## Calculated surface energy and minimum direct gap of films that contain lead

The table lists the surface energy and minimum direct gap of 11 films that contain lead, calculated with PBEsol in VASP 6.6.1.

| crystal | crystal structure | film | surface energy (J/m²) | minimum direct gap (eV) |
|---|---|---|---|---|
| Pb2Bi2Te5(010) | Cm | 6.3 Å | 0.162 | 1.1 |
| PbHCl(11-20) | P6_3/mmc | 5.9 Å | 0.216 | 0.5 |
| PbSe(110) | rock salt | 4.4 Å | 0.277 | 1.7 |
| Pb5TeSe2S2(100) | I4mm | 8.6 Å | 0.290 | 0.9 |
| Pb2TeS(010) | C2/m | 17.6 Å | 0.313 | 0.8 |
| PbF2(010) | Pnma | 5.8 Å | 0.350 | 4.4 |
| Pb7Se2S5(100) | C2/m | 8.2 Å | 0.436 | 1.0 |
| CaPbTe2(11-20) | R-3m | 6.8 Å | 0.616 | 0.4 |
| PbSbAsO6(11-20) | P312 | 5.1 Å | 0.709 | 2.9 |
| SrHf2PbO6(100) | I-42m | 5.7 Å | 1.061 | 3.8 |
| LiGaPb2O6(10-10) | P-31m | 9.3 Å | 1.158 | 0.8 |

Among the listed crystals, surface energy is highest for LiGaPb2O6(10-10) (1.158 J/m²) and lowest for Pb2Bi2Te5(010) (0.162 J/m²). Within this table, minimum direct gap does not follow surface energy in any evident way. The surface energy averages 0.976 J/m² over the 3 entries that contain oxygen and 0.333 J/m² over all other entries.